Distance to the site's neighbours and maximum atomic spin moment of point defects in crystals that contain tellurium

For 9 point defects in crystals that contain tellurium, the distance to the site's neighbours and maximum atomic spin moment were calculated with r2SCAN, using the unnamed code. The results are gathered in the table below.

```
crystal	crystal structure	defect	mean distance to neighbours (Å)	max. spin moment of an atom (μB)
Ga2Ag2Te3S	C2	Sb-doped, cell of 32 atoms	2.69	0.3
CrTe	NiAs type	16.7% Br	2.93	3.9
Zn3TeO6	R3	8.33% Fe	2.10	3.5
BiSbTeSe2	–	Si-doped, sheet, cell of 35 atoms	2.76	0.2
In4CuAg3Te8	P-4	Zr-doped, cell of 32 atoms	2.81	0.6
AgInTe2	I-42d	Bi-doped, cell of 32 atoms	2.90	0.3
WTeSe	–	Bi-doped, sheet, cell of 36 atoms	2.93	0.3
Sr2NiTeO6	I4/m	La-doped, cell of 50 atoms	2.62	1.6
GeTe	R3m	12.5% Fe	2.92	3.4
```

If we compare the maximum atomic spin moment with the distance to the site's neighbours, no clear pattern appears in this set of crystals. Of all the crystals listed, CrTe with 16.7% Br has the largest maximum atomic spin moment, at 3.9 μB. The smallest maximum atomic spin moment belongs to Si-doped BiSbTeSe2, at 0.2 μB.